So what we're looking at is mean nearest-neighbour distance, density and formation energy for 7 crystals of space group P-3m1, all calculated with PBEsol in VASP.

| crystal | mean nearest-neighbour distance (Å) | density (g/cm³) | formation energy (eV/atom) |
|---|---|---|---|
| Al2Cu9Ru | 2.47 | 8.372 | -0.009 |
| Cd5HgTe6 | 3.00 | 7.809 | -0.222 |
| LiMg3Au2 | 2.78 | 7.583 | -0.534 |
| Al2HgC2 | 2.16 | 7.124 | 0.490 |
| ZnSn2Te3 | 3.00 | 6.759 | -0.232 |
| MgHfCu2S4 | 2.21 | 4.744 | -0.769 |
| Rb4TiPtBr12 | 2.72 | 4.441 | -1.373 |

If you try to match formation energy against mean nearest-neighbour distance, nothing systematic comes out here.